Calculated minimum direct gaps of crystals that contain sulfur

The table below holds the minimum direct gaps of 8 crystals that contain sulfur, obtained from PW91 calculations performed in SIESTA. Before the calculations, each crystal structure was relaxed with PBE. Mean atomic masses follow from the composition and are not outputs of the calculations.

| crystal | minimum direct gap (eV) | mean atomic mass (u) |
|---|---|---|
| MgZn2SeS2 (P3m1) | 1.823 | 49.69 |
| Zn5SeS4 (R3m) | 1.652 | 53.41 |
| CdPbS2 (R3m) | 1.500 | 95.93 |
| Zn2Cd2HgS5 (Cm) | 1.038 | 71.65 |
| Sc2Ge2Te4S (Cm) | 0.623 | 86.40 |
| Pb2SeS (R-3m) | 0.515 | 131.36 |
| LaAgSO (P3m1) | 0.260 | 73.71 |
| Ge2Bi2Te4S (Cm) | 0.205 | 122.85 |

Crystals with a larger minimum direct gap tend to have a lower mean atomic mass. The trend does not hold for CdPbS2 and LaAgSO. Although the minimum direct gap of CdPbS2 is larger (1.500 eV versus 0.260 eV), its mean atomic mass, 95.93 u, is higher than that of LaAgSO, 73.71 u. For the 3 crystals that contain zinc, the minimum direct gap averages 1.504 eV, compared with 0.621 eV for the rest.